**How crystals of four elements compare in effective hole mass, effective electron mass and band gap**

Each of the 8 crystals of four elements in this table has its effective hole mass, effective electron mass and band gap from an LDA calculation run in GPAW. The atomic positions and cell shapes were taken from PBE relaxations done beforehand.

```
crystal     structure  hole mass (mₑ)  electron mass (mₑ)  band gap (eV)
Al2GaSbAs2      I-4m2            0.11                0.05           0.58
B4Sb2AsP           Pm            0.26                0.30           0.57
Mg2Al3InS8       R-3m            1.18                0.33           1.58
LuAl2BiO6          R3            1.55                0.45           2.88
Ga2InB3N6        P3m1            1.01                0.50           0.65
HfSi2GeO8          Cm            4.18                0.53           2.96
MgSc6HfO12         C2            2.90                0.72           3.72
LuTaPb2O6          R3            1.12                1.05           1.69
```

Crystals with a larger effective electron mass tend to have a larger band gap as well. The rule does not hold for every pair. LuTaPb2O6 has a larger effective electron mass than HfSi2GeO8 (1.05 mₑ against 0.53 mₑ), yet a smaller band gap (1.69 eV against 2.96 eV).